**Numerical experiment: minimum direct gap and volume per atom of crystals of space group R3m**

The following table gives the minimum direct gap and volume per atom of 7 crystals of space group R3m. The values are results of HISS calculations carried out in the unnamed code. The mean atomic mass is not a calculated result. It follows directly from the chemical formula.

| crystal | minimum direct gap (eV) | mean atomic mass (u) | volume per atom (Å³) |
|---|---|---|---|
| MgGaInO4 | 5.08 | 39 | 11.39 |
| Al2GaIn2N5 | 2.74 | 42 | 12.33 |
| ZnS | 3.96 | 49 | 19.58 |
| Al2GaIn2P5 | 2.43 | 51 | 22.14 |
| Al2GaIn2As5 | 1.42 | 73 | 24.64 |
| MgGaInSe4 | 0.83 | 75 | 25.49 |
| Al2GaIn2Sb5 | 0.92 | 96 | 30.96 |

The largest volume per atom belongs to Al2GaIn2Sb5 (30.96 Å³) and the smallest to MgGaInO4 (11.39 Å³). The order by mean atomic mass and the order by volume per atom coincide, with no exception.